**Computed work function and density of states near the Fermi level of selected films that contain hafnium**

This table covers 9 films that contain hafnium. For each of them it gives the work function and density of states near the Fermi level. The values come from PW91 calculations run in VASP. Structures were not relaxed in this step. They had been relaxed beforehand with PBE.

| crystal | crystal structure | film | work function (eV) | DOS within 0.2 eV of the Fermi level (states/eV per atom) |
|---|---|---|---|---|
| Hf4CdPt(100) | – | 12 Å, Hf at the surface | 4.183 | 1.26 |
| HfNi(001) | – | 10 Å, Hf at the surface | 4.057 | 0.81 |
| ZrHfSi2(010) | Pmc2_1 | 5.3 Å | 4.012 | 1.06 |
| Hf3TaCdPt(100) | – | 12 Å, Ta at the surface | 4.009 | 1.22 |
| Zr2Hf3Ni5(001) | – | 10 Å, Zr at the surface | 3.957 | 0.83 |
| ZrHf2C3(10-10) | P-3m1 | 11.4 Å | 3.859 | 0.50 |
| HfN(10-10) | NiAs type | 10.9 Å | 3.820 | 0.38 |
| HfNbO4(100) | Pmmn | 5.4 Å | 3.435 | 0.31 |
| HfTaO4(11-20) | R-3m | 7.1 Å | 2.933 | 0.41 |

Crystals with a larger work function mostly have a higher density of states near the Fermi level as well. An exception appears with HfNi(001) and Hf3TaCdPt(100). With 4.057 eV, HfNi(001) has the larger work function, while Hf3TaCdPt(100) has 4.009 eV. The density of states near the Fermi level of HfNi(001), 0.81 states/eV per atom, is lower than the 1.22 states/eV per atom of Hf3TaCdPt(100).

HfNi(001) and Hf3TaCdPt(100) are close in work function, with 4.057 eV and 4.009 eV. They are far apart in density of states near the Fermi level, with 0.81 states/eV per atom and 1.22 states/eV per atom. Hf4CdPt(100) has the highest density of states near the Fermi level of the table, 1.26 states/eV per atom. HfNbO4(100) has the lowest, 0.31 states/eV per atom.